**Calculated formation energy, density and mean nearest-neighbour distance of crystals of space group Pm**

The table below lists the formation energy, density and mean nearest-neighbour distance I have calculated so far for 10 crystals of space group Pm, using rev-vdW-DF2 in Quantum ESPRESSO. The mean atomic mass column is taken from the formulas and not from any of the runs.

| crystal | formation energy (eV/atom) | density (g/cm³) | mean atomic mass (u) | mean nearest-neighbour distance (Å) |
|---|---|---|---|---|
| Pb4Bi4Te5Se5 | -0.367 | 7.834 | 149.9 | 3.04 |
| Al3B5As8 | 0.119 | 4.444 | 45.9 | 2.08 |
| Mo4Te4Se3S | -0.455 | 7.093 | 96.9 | 2.58 |
| Re3WTe7S | 0.004 | 9.331 | 139.0 | 2.66 |
| Sn4AsS2Cl | -0.485 | 5.163 | 81.2 | 2.67 |
| Ge3SnSe3S | -0.317 | 5.264 | 75.7 | 2.56 |
| WMo3Te7S | -0.219 | 7.768 | 116.4 | 2.70 |
| Ge3SnTe2S2 | -0.255 | 5.253 | 82.0 | 2.55 |
| GeSnSeS | -0.401 | 5.196 | 75.6 | 2.55 |
| WMoSe2S2 | -0.805 | 7.235 | 83.6 | 2.46 |

- The formation energy ranges from -0.805 eV/atom for WMoSe2S2 to 0.119 eV/atom for Al3B5As8.
- As far as these results go, there is no clear link between density and formation energy.
- I split the table: the mean formation energy is -0.469 eV/atom for the 5 crystals that contain selenium and -0.167 eV/atom for the remaining ones.